**Volume per atom and density of crystals of space group Pmmm**

I ran PBE calculations in VASP 6.6.1 on 6 crystals of space group Pmmm to get their volume per atom and density. The table gives the results. The column with mean atomic mass is taken from the formula, not from any calculation.

```json
[
  {"crystal": "CsNa4Mg3", "volume per atom (Å³)": 37.1, "mean atomic mass (u)": 37.2, "density (g/cm³)": 1.7},
  {"crystal": "Mg2Si3N", "volume per atom (Å³)": 16.1, "mean atomic mass (u)": 24.5, "density (g/cm³)": 2.5},
  {"crystal": "BaBr", "volume per atom (Å³)": 50.5, "mean atomic mass (u)": 108.6, "density (g/cm³)": 3.6},
  {"crystal": "MnO", "volume per atom (Å³)": 13.1, "mean atomic mass (u)": 35.5, "density (g/cm³)": 4.5},
  {"crystal": "AsTe2", "volume per atom (Å³)": 30.9, "mean atomic mass (u)": 110.0, "density (g/cm³)": 5.9},
  {"crystal": "Sn5As3", "volume per atom (Å³)": 25.1, "mean atomic mass (u)": 102.3, "density (g/cm³)": 6.8}
]
```

As a rule, a larger volume per atom goes with a higher mean atomic mass in this table. CsNa4Mg3 does not fit this: its volume per atom is larger than that of AsTe2 (37.1 Å³ against 30.9 Å³), yet its mean atomic mass is lower (37.2 u against 110.0 u). The largest volume per atom here belongs to BaBr, at 50.5 Å³. At the other end is MnO, with 13.1 Å³.